This brief covers 7 crystals of space group Pm that contain oxygen. Their band gaps were calculated with revTPSS, run in VASP. All structures were relaxed with LDA before these calculations. Mean atomic masses are given for reference and follow from the formulae.

```
crystal    band gap (eV)  mean atomic mass (u)
MgCdSn2O4            0.5                    55
BaZr2PbO6            3.4                    62
TaNbO5               1.9                    51
TaVO5                0.6                    45
CdCuSn2O4            0.0                    60
TaSbO5               1.7                    55
BaCaZr2O6            3.2                    46
```

No clear link between the band gap and the mean atomic mass appears in these data. Values of band gap range from 0.0 eV for CdCuSn2O4 to 3.4 eV for BaZr2PbO6.